The following table contains calculated values of distance to the site's neighbours, change in volume per atom and density of states near the Fermi level for 15 point defects in crystals that contain niobium. The calculations were carried out in VASP 6.6.1 with r2SCAN.

\begin{tabular}{lrrrrr}
\hline
crystal & crystal structure & defect & mean distance to neighbours (Å) & change in volume (\%) & DOS within 0.4 eV of the Fermi level (states/eV per atom) \\
\hline
Ta3NbC2 & P2/m & 12.5\% B & 2.2194 & 0.704 & 0.299 \\
TiNbPb2O6 & Pmm2 & 8.33\% N & 2.0458 & 3.245 & 0.144 \\
Nb2AsC & P6\_3/mmc & Bi-doped, cell of 32 atoms & 2.8134 & 1.986 & 0.354 \\
NbSi2 & P6\_222 & 11.1\% Ta & 2.7055 & -0.090 & 0.298 \\
TaNb5C6 & R32 & S-doped, cell of 24 atoms & 2.3483 & 3.415 & 0.453 \\
Nb3B2 & P4/mbm & C-doped, cell of 30 atoms & 1.7863 & -0.557 & 0.281 \\
Nb2InC & P6\_3/mmc & 25\% Cd & 3.1232 & -0.087 & 0.406 \\
Nb3Ga & Pm-3n & 12.5\% Al & 2.8860 & -0.024 & 1.184 \\
TiNb3N4 & Imm2 & 25\% C & 2.2057 & 1.764 & 0.492 \\
Nb5Ge3 & I4/mcm & 16.7\% Bi & 2.8340 & 4.426 & 0.474 \\
TaNb3C4 & Pm-3m & V-doped, cell of 32 atoms & 2.2100 & -0.981 & 0.359 \\
TaNbC2 & C2/m & 25\% Mo & 2.2487 & -0.712 & 0.287 \\
TiNbAlC & P-3m1 & 25\% Hf & 2.2264 & 2.203 & 0.329 \\
TaNbSi4 & P2 & 8.33\% Al & 2.8609 & 1.016 & 0.274 \\
TaNb2SiC4 & P3m1 & N-doped, cell of 32 atoms & 2.0195 & -0.522 & 0.402 \\
\hline
\end{tabular}

No clear relation between change in volume per atom and distance to the site's neighbours can be seen in this table.